The table below lists net spin moment per atom, density, lattice parameter a and band gap for 12 crystals of space group I-42m that contain sulfur, all calculated with PBEsol in VASP 6.6.1.

\begin{tabular}{lrrrr}
\hline
crystal & net moment per atom (μB) & density (g/cm³) & a (Å) & band gap (eV) \\
\hline
HfMnCu2S4 & 0.6 & 5.23 & 5.405 & 0.75 \\
TiMnCu2S4 & 0.6 & 4.01 & 5.321 & 0.47 \\
MnAg2GeS4 & 0.6 & 5.36 & 6.948 & 0.31 \\
MnAg2SnS4 & 0.6 & 4.77 & 5.563 & 0.00 \\
CoCu2GeS4 & 0.3 & 4.60 & 5.193 & 0.00 \\
CoCu2SnS4 & 0.3 & 4.82 & 5.342 & 0.00 \\
MnCu2PtS4 & 0.2 & 6.08 & 5.238 & 0.00 \\
MnAu2GeS4 & 0.6 & 6.45 & 5.467 & 0.00 \\
MnCu2PbS4 & 0.4 & 5.36 & 5.567 & 0.00 \\
CoCu2SiS4 & 0.0 & 4.21 & 5.113 & 0.00 \\
FeCu2GeS4 & 0.5 & 4.47 & 5.244 & 0.00 \\
FeCu2SnS4 & 0.5 & 4.69 & 5.384 & 0.00 \\
\hline
\end{tabular}

A larger net spin moment per atom goes, on the whole, with a larger lattice parameter a. Compared with MnCu2PbS4, TiMnCu2S4 has a larger net spin moment per atom, 0.6 μB against 0.4 μB. Even so, its lattice parameter a of 5.321 Å is smaller than that of MnCu2PbS4, 5.567 Å. Replacing one element by the next in its group raises the lattice parameter a at each step: CoCu2SiS4 5.113 Å, CoCu2GeS4 5.193 Å, CoCu2SnS4 5.342 Å. Averaged over the 9 crystals that contain copper, the lattice parameter a is 5.312 Å, against 5.993 Å for the rest. Some of these crystals exist only on paper, and calculations like these do not tell whether all of them can be made.